This entry records calculated minimum direct gap, electron affinity and ionisation energy for 11 films with (010) faces. All values were obtained with rev-vdW-DF2 as implemented in CP2K 2026.2. Prior to these calculations, all structures had been relaxed using r2SCAN.

| crystal | crystal structure | film | minimum direct gap (eV) | electron affinity (eV) | ionisation energy (eV) |
|---|---|---|---|---|---|
| Y2Si2O7(010) | P2_1/c | 5.4 Å | 3.574 | 2.764 | 6.32 |
| MgSiN2(010) | Pna2_1 | 16.2 Å | 3.224 | 2.739 | 5.74 |
| GaAlN2(010) | Cm | 6.3 Å | 2.277 | 3.739 | 6.02 |
| TaTlS3(010) | Pnma | 6.9 Å | 2.035 | 4.133 | 6.17 |
| LiInSe2(010) | Pna2_1 | 8.4 Å | 1.840 | 4.308 | 6.15 |
| AlGa3PN3(010) | Cm | 6.7 Å | 1.550 | 3.975 | 5.53 |
| Sc3In2N5(010) | Immm | 4.5 Å | 1.414 | 2.796 | 4.21 |
| Sr3As4(010) | Fdd2 | 4.4 Å | 1.112 | 2.490 | 3.54 |
| ScAl5N6(010) | C2/m | 13.2 Å | 0.989 | 3.839 | 4.83 |
| BaTiAg2S4(010) | I222 | 10.5 Å | 0.790 | 4.820 | 5.61 |
| RuPSe(010) | P2_1/c | 5.9 Å | 0.284 | 4.859 | 5.08 |

The minimum direct gap ranges from 0.284 eV for RuPSe(010) to 3.574 eV for Y2Si2O7(010). There is a general tendency for the ionisation energy to be higher in crystals whose minimum direct gap is larger. Sc3In2N5(010) and BaTiAg2S4(010) run against this tendency. Sc3In2N5(010) has the larger minimum direct gap of the two (1.414 eV against 0.790 eV), yet its ionisation energy is lower (4.21 eV against 5.61 eV).